## Shear modulus, Poisson's ratio and maximum zone-centre phonon frequency without LO shift of crystals of space group C2/m

I ran SevenNet-l3i5 calculations in SevenNet 0.13.0 for 11 crystals of space group C2/m. The table gives their shear modulus, Poisson's ratio and maximum zone-centre phonon frequency without LO shift.

```json
[
  {"crystal": "YSc4AlN6", "shear modulus (GPa)": 118.8, "Poisson's ratio": 0.2410, "max. phonon at Γ, no LO shift (cm⁻¹)": 677},
  {"crystal": "ZrHf4O10", "shear modulus (GPa)": 106.5, "Poisson's ratio": 0.3118, "max. phonon at Γ, no LO shift (cm⁻¹)": 637},
  {"crystal": "Sc2Al2InN5", "shear modulus (GPa)": 97.6, "Poisson's ratio": 0.2770, "max. phonon at Γ, no LO shift (cm⁻¹)": 697},
  {"crystal": "NaLiAl2O4", "shear modulus (GPa)": 86.9, "Poisson's ratio": 0.2373, "max. phonon at Γ, no LO shift (cm⁻¹)": 670},
  {"crystal": "TaSbO5", "shear modulus (GPa)": 75.8, "Poisson's ratio": 0.3205, "max. phonon at Γ, no LO shift (cm⁻¹)": 940},
  {"crystal": "Cr2Al2C3", "shear modulus (GPa)": 63.3, "Poisson's ratio": 0.3071, "max. phonon at Γ, no LO shift (cm⁻¹)": 707},
  {"crystal": "Lu2Sn2O7", "shear modulus (GPa)": 36.2, "Poisson's ratio": 0.3551, "max. phonon at Γ, no LO shift (cm⁻¹)": 863},
  {"crystal": "Sc5Al2P7", "shear modulus (GPa)": 32.8, "Poisson's ratio": 0.3502, "max. phonon at Γ, no LO shift (cm⁻¹)": 316},
  {"crystal": "Ti4TaAlGa4", "shear modulus (GPa)": 30.2, "Poisson's ratio": 0.3810, "max. phonon at Γ, no LO shift (cm⁻¹)": 311},
  {"crystal": "La2YAg3O6", "shear modulus (GPa)": 25.0, "Poisson's ratio": 0.3821, "max. phonon at Γ, no LO shift (cm⁻¹)": 577},
  {"crystal": "Na8NbGaO8", "shear modulus (GPa)": 13.8, "Poisson's ratio": 0.3500, "max. phonon at Γ, no LO shift (cm⁻¹)": 722}
]
```

- The shear modulus of YSc4AlN6 is the highest here, 118.8 GPa. The shear modulus of Na8NbGaO8 is the lowest, 13.8 GPa.
- Crystals with a higher shear modulus mostly have a lower Poisson's ratio. It is a tendency, not a strict rule.
- Against this, ZrHf4O10 has a higher shear modulus than NaLiAl2O4 (106.5 GPa against 86.9 GPa). Its Poisson's ratio, 0.3118, is higher than that of NaLiAl2O4, 0.2373.
- Another exception is Lu2Sn2O7 compared with Na8NbGaO8. Lu2Sn2O7 has the higher shear modulus, at 36.2 GPa against 13.8 GPa. Its Poisson's ratio is nonetheless higher, at 0.3551 against 0.3500 for Na8NbGaO8.